The table lists the calculated transverse speed of sound, longitudinal speed of sound and formation energy of 12 crystals of space group P2/m, obtained with LDA in VASP.

```
crystal     transverse speed of sound (km/s)  longitudinal speed of sound (km/s)  formation energy (eV/atom)
CuSbCl4                                1.638                               3.668                     -0.8278
ScInCu2O4                              2.653                               6.008                     -2.0126
GaInCu2O4                              2.772                               5.924                     -1.4889
ZrHf3O8                                3.512                               6.651                     -3.9042
FeRuSe4                                3.520                               5.993                     -0.4982
YScGaInN4                              3.526                               6.838                     -1.0848
YAlIn2N4                               3.900                               6.800                     -0.7859
FeNiS4                                 4.130                               7.388                     -0.6616
YAlGa2N4                               4.181                               7.348                     -0.9460
Sc2AlInN4                              4.945                               8.537                     -1.4537
YSc2AlN4                               5.452                               9.131                     -1.9004
Sc8AlInN10                             5.654                               9.412                     -1.9785
```

FeRuSe4 has the highest formation energy in the table, at -0.4982 eV/atom, and ZrHf3O8 the lowest, at -3.9042 eV/atom. The table shows no clear relation between formation energy and longitudinal speed of sound. The formation energy of ScInCu2O4 (-2.0126 eV/atom) is close to that of Sc8AlInN10 (-1.9785 eV/atom), while the longitudinal speed of sound is 6.008 km/s and 9.412 km/s respectively. The formation energy averages -2.4686 eV/atom among the 3 crystals that contain oxygen and -1.1263 eV/atom among the rest.